Runs with PBEsol in GPAW give the Young's modulus, bulk modulus, elastic constant C33 and minimum direct gap of 12 crystals of three elements shown below.

| crystal | Young's modulus (GPa) | bulk modulus (GPa) | C33 (GPa) | minimum direct gap (eV) |
|---|---|---|---|---|
| CaLiAs (P-6m2) | 70.2 | 45 | 100.11 | 1.043 |
| LaLuO3 (P-6m2) | 105.8 | 111 | 335.28 | 2.027 |
| Y2AlN3 (I4/mmm) | 291.2 | 165 | 319.51 | 0.552 |
| Li2CuBr3 (P-3m1) | 38.8 | 38 | 60.32 | 1.998 |
| ScAl3O6 (R3) | 304.6 | 220 | 356.76 | 5.240 |
| MgGeN2 (R3m) | 178.8 | 141 | 299.75 | 0.151 |
| KNaI2 (R-3m) | 19.0 | 15 | 22.62 | 3.709 |
| TiSi2C3 (I-4m2) | 214.4 | 200 | 325.85 | 0.758 |
| ScTaO4 (I4_1md) | 243.1 | 216 | 438.61 | 3.497 |
| LuTaO4 (I-4m2) | 92.1 | 175 | 195.95 | 2.877 |
| LaLuO3 (P6_3/mmc) | 157.1 | 140 | 199.01 | 3.169 |
| KIrS2 (P-3m1) | 106.1 | 78 | 112.31 | 1.357 |

The elastic constant C33 ranges from 22.62 GPa for KNaI2 to 438.61 GPa for ScTaO4. Across the table, bulk moduli and elastic constants C33 mostly rise together. Exceptions exist, among them LuTaO4 and LaLuO3 (P-6m2). The bulk modulus of LuTaO4 is higher (175 GPa versus 111 GPa), while its elastic constant C33 is lower (195.95 GPa versus 335.28 GPa). Of the crystals listed, 5 contain oxygen. Their mean elastic constant C33 is 305.12 GPa, that of the others 177.21 GPa.